# Calculated work function and density of states near the Fermi level of films that contain arsenic

For each of the 7 films that contain arsenic below, the work function and density of states near the Fermi level were calculated with HSE06, using the unnamed code. All structures used here had previously been relaxed with r2SCAN.

| crystal | crystal structure | film | work function (eV) | DOS within 0.2 eV of the Fermi level (states/eV per atom) |
|---|---|---|---|---|
| BaPdAs(11-20) | P-6m2 | 6.5 Å | 2.9 | 0.441 |
| ScPd7As2(100) | I4/mmm | 6.0 Å | 4.3 | 0.262 |
| InAs(110) | rock salt | 4.0 Å | 4.6 | 0.216 |
| Sc6As2S(010) | C2/m | 3.7 Å | 2.8 | 0.759 |
| Hf4BiAsP2(11-20) | P-6m2 | 7.5 Å | 4.1 | 0.410 |
| MoAs2(010) | C2/m | 9.8 Å | 4.6 | 0.357 |
| ZrPd7As2(100) | I4/mmm | 8.1 Å | 4.5 | 0.340 |

The highest density of states near the Fermi level here belongs to Sc6As2S(010) (0.759 states/eV per atom), and the lowest to InAs(110) (0.216 states/eV per atom). The work function and the density of states near the Fermi level tend to move in opposite directions across the table. Compare MoAs2(010) and ScPd7As2(100): the density of states near the Fermi level is higher for MoAs2(010) (0.357 states/eV per atom as opposed to 0.262 states/eV per atom), yet the work function of MoAs2(010) is larger, at 4.6 eV against 4.3 eV.